Table of change in volume per atom and distance to the site's neighbours for point defects in crystals that contain indium

This update covers 14 point defects in crystals that contain indium, with the change in volume per atom and distance to the site's neighbours of each calculated with PBEsol in the unnamed code.

| crystal | crystal structure | defect | change in volume (%) | mean distance to neighbours (Å) |
|---|---|---|---|---|
| Y2ScInN4 | Cm | 12.5% Ba | 3.248 | 2.594 |
| In3Pd2 | P-3m1 | 11.1% Pb | 2.223 | 2.812 |
| In2O3 | Ia-3 | F-doped, cell of 40 atoms | 1.288 | 2.339 |
| AlInAs2 | I-42d | 10% Pb | 1.202 | 2.769 |
| Ga2InSbAs2 | Imm2 | 10% Si, −1% biaxial strain in the (001) plane | 0.366 | 2.459 |
| YAlIn2O6 | R3 | 14.3% Ce | 0.325 | 2.373 |
| InNi | CsCl type | Sn-doped, cell of 32 atoms | 0.196 | 2.643 |
| AlGa3In4N8 | Cm | Cd-doped, cell of 32 atoms | -0.003 | 2.208 |
| In | bcc | Cd-doped, cell of 32 atoms | -0.380 | 3.166 |
| Al6InSb7 | R3m | 3.57% Si | -0.916 | 2.469 |
| In2Au | antifluorite | 6.25% Ag | -0.917 | 2.853 |
| GaIn3Te4 | P-1 | Zn-doped, cell of 32 atoms | -1.569 | 2.912 |
| GaInSb2 | Cm | Zn-doped, cell of 24 atoms | -2.523 | 2.622 |
| AlInSbP | R3m | S-doped, cell of 28 atoms | -2.556 | 2.545 |

At the top end of the change in volume per atom column is Y2ScInN4 with 12.5% Ba (3.248 %), and at the bottom end is S-doped AlInSbP (-2.556 %). We see no clear relation between the distance to the site's neighbours and the change in volume per atom in this table.